### Computed mean nearest-neighbour distance and surface energy for a set of films with (100) faces that contain tungsten

In what follows, 12 films with (100) faces that contain tungsten are compared by their mean nearest-neighbour distance and surface energy, all calculated with EAM in LAMMPS 22 Jul 2025.

| crystal | crystal structure | film | mean nearest-neighbour distance (Å) | surface energy (J/m²) |
|---|---|---|---|---|
| Ta4W(100) | I4/m | 10.9 Å | 2.7790 | 2.446 |
| TaW(100) | Cmmm | 8.0 Å | 2.7539 | 2.651 |
| W5Mo(100) | C2/m | 18.9 Å | 2.7316 | 3.078 |
| TaWMo(100) | Fmm2 | 8.0 Å | 2.7290 | 2.616 |
| TaW2(100) | Fmmm | 4.8 Å | 2.7226 | 2.754 |
| TiW(100) | P2_1/m | 5.5 Å | 2.7134 | 2.268 |
| WMo4(100) | C2/m | 19.4 Å | 2.7052 | 2.450 |
| TiW3(100) | C2/m | 8.9 Å | 2.7039 | 2.191 |
| TiW2(100) | C2/m | 7.8 Å | 2.6871 | 2.238 |
| WMo5(100) | P2/m | 10.8 Å | 2.6750 | 2.827 |
| WMo6(100) | C2/m | 9.0 Å | 2.6723 | 2.513 |
| W2Mo5(100) | C2/m | 4.7 Å | 2.6184 | 3.175 |

With 3.175 J/m², W2Mo5(100) has the highest surface energy in the table, and TiW3(100) has the lowest, at 2.191 J/m². In this table the mean nearest-neighbour distance and the surface energy show no clear relation. Among the 3 crystals that contain titanium, the mean surface energy is 2.232 J/m², compared with 2.723 J/m² for the remaining ones.